# Data set: mean nearest-neighbour distance and net spin moment per atom of crystals that contain cobalt

For 6 crystals that contain cobalt, we report the mean nearest-neighbour distance and net spin moment per atom as obtained from calculations with PBEsol, run in the unnamed code. The mean atomic mass listed here follows from the formula and is therefore independent of the calculations.

| crystal | structure | mean nearest-neighbour distance (Å) | net moment per atom (μB) | mean atomic mass (u) |
|---|---|---|---|---|
| In2CoNi | P4/mmm | 2.6745 | 0.2 | 86.8 |
| FeCo2 | P-6m2 | 2.4389 | 1.5 | 57.9 |
| DyCo2Si2 | I4/mmm | 2.3920 | 1.0 | 67.3 |
| Cs2LiCoF6 | R-3m | 2.1778 | 0.4 | 44.6 |
| Li2Co3Ni3C2 | P-4m2 | 1.9916 | 0.1 | 39.1 |
| Y2CrCoO6 | P-6m2 | 1.9662 | 0.5 | 38.5 |

Of all entries, In2CoNi has the largest mean nearest-neighbour distance, at 2.6745 Å, while Y2CrCoO6 has the smallest mean nearest-neighbour distance, at 1.9662 Å. The mean nearest-neighbour distances and mean atomic masses in the table broadly rise together, so that a crystal with a larger mean nearest-neighbour distance usually also has a higher mean atomic mass. An example that runs the other way is FeCo2, whose mean nearest-neighbour distance of 2.4389 Å is larger than the 2.3920 Å of DyCo2Si2, while its mean atomic mass, 57.9 u, is lower than the 67.3 u found for DyCo2Si2.